**Crystals of space group Cmm2, mean nearest-neighbour distance and net spin moment per atom**

Table of mean nearest-neighbour distance and net spin moment per atom, calculated with PBEsol in GPAW 26.7.0, covering 10 crystals of space group Cmm2.

```
crystal    mean nearest-neighbour distance (Å)  net moment per atom (μB)
HfTi2VO8                                  1.95                     0.083
TaNb2VO8                                  1.99                     0.259
TaFeO4                                    1.96                     0.825
TiNbV2Se8                                 2.44                     0.159
Ta2NbVO8                                  2.00                     0.267
TiNbV2O8                                  1.91                     0.250
Ti2VWO8                                   1.94                     0.202
Ti2VWSe8                                  2.45                     0.075
Co5Ir3                                    2.48                     0.857
MnFe2PtB2                                 2.17                     0.855
```

In this table the mean nearest-neighbour distance and the net spin moment per atom show no clear relation. For HfTi2VO8 and TaFeO4 the mean nearest-neighbour distance is almost equal (1.95 Å, 1.96 Å), while the net spin moment per atom is 0.083 μB for the first and 0.825 μB for the second.